# A comparison of distance to the site's neighbours and change in volume per atom in point defects in crystals that contain cobalt

The table gives calculated values of the distance to the site's neighbours and change in volume per atom for 9 point defects in crystals that contain cobalt. The calculations were done in MACE 0.3.16 with MACE-MPA-0.

| crystal | crystal structure | defect | mean distance to neighbours (Å) | change in volume (%) |
|---|---|---|---|---|
| Co | hcp | 4.17% Fe, −3% biaxial strain in the (0001) plane | 2.4593 | 0.28 |
| CoNi3O4 | Cmmm | Ga-doped, cell of 32 atoms | 2.0517 | -0.16 |
| YCo5 | P6/mmm | 6.67% Ni | 2.4428 | -0.01 |
| Co5Pd | P4/mmm | 10% Cu | 2.5387 | 0.83 |
| MnCo2Sn | Heusler | Pb-doped, cell of 32 atoms | 2.6423 | 0.96 |
| FeCo | C2/m | 12.5% Ni | 2.4801 | 0.04 |
| Al6CoRhRu4 | P4mm | 16.7% Ga | 2.7572 | 0.56 |
| AlCo | P-3m1 | 8.33% Sn | 2.7732 | 2.95 |
| Co2Si | Pnma | In-doped, cell of 24 atoms | 2.5519 | 3.97 |

On the whole, the change in volume per atom tends to be larger where the distance to the site's neighbours is larger. An exception is Al6CoRhRu4 with 16.7% Ga: its distance to the site's neighbours is larger than that of In-doped Co2Si (2.7572 Å against 2.5519 Å), yet its change in volume per atom is smaller (0.56 % against 3.97 %). Of the crystals in the table, In-doped Co2Si has the largest change in volume per atom, at 3.97 %, and Ga-doped CoNi3O4 has the smallest change in volume per atom, at -0.16 %.